Overview of crystals of the Cu3Au type with calculated density, elastic constant C11 and lattice parameter a

The values in this table come from PBEsol calculations in VASP and cover the density, elastic constant C11 and lattice parameter a of 10 crystals of the Cu3Au type.

```
crystal  density (g/cm³)  C11 (GPa)  a (Å)
YPb3               10.62         64  4.807
NaTl3               9.76         37  4.765
NaIn3               6.17         50  4.625
MgCd3               7.30         81  4.349
Pd3Pb              13.28        213  4.038
CdPt3              18.36        279  3.981
Pd3Ru              12.29        317  3.844
Fe3Pd               9.24        205  3.665
Ni3Au              12.85        274  3.639
MnNi3               8.91        290  3.504
```

The table shows a tendency for the elastic constant C11 to decrease as the lattice parameter a increases. Counter to this tendency, the elastic constant C11 of CdPt3 (279 GPa) is higher than that of Fe3Pd (205 GPa), even though the lattice parameter a of CdPt3 is larger (3.981 Å vs 3.665 Å).